Crystals that contain manganese: band gap and maximum atomic spin moment

Calculations with rev-vdW-DF2+U in VASP give the band gap and maximum atomic spin moment of the 6 crystals that contain manganese listed in the table below. Before these calculations were made, the structures were relaxed with PBEsol, a different method. The mean atomic mass in the table is not a result of the calculations. It follows directly from the formula.

| crystal | structure | band gap (eV) | mean atomic mass (u) | max. spin moment of an atom (μB) |
|---|---|---|---|---|
| K2MnF4 | I4/mmm | 3.57 | 30 | 4.637 |
| ZrMnO3 | R-3 | 3.49 | 39 | 4.630 |
| TiMnO3 | R-3 | 2.62 | 30 | 4.591 |
| MnGeO3 | R-3 | 2.28 | 35 | 4.632 |
| BaMnO3 | P6_3/mmc | 1.59 | 48 | 2.995 |
| MnCdSe2 | Cm | 1.29 | 81 | 4.501 |

As a broad tendency, the crystals with the larger band gap are those with the lower mean atomic mass, but the tendency admits exceptions. Compare ZrMnO3 with TiMnO3. The band gap is 3.49 eV for ZrMnO3 and 2.62 eV for TiMnO3, so that of ZrMnO3 is larger. Even so, the mean atomic mass of ZrMnO3, 39 u, is higher than that of TiMnO3, 30 u. The largest band gap in the table belongs to K2MnF4 (3.57 eV), the smallest to MnCdSe2 (1.29 eV).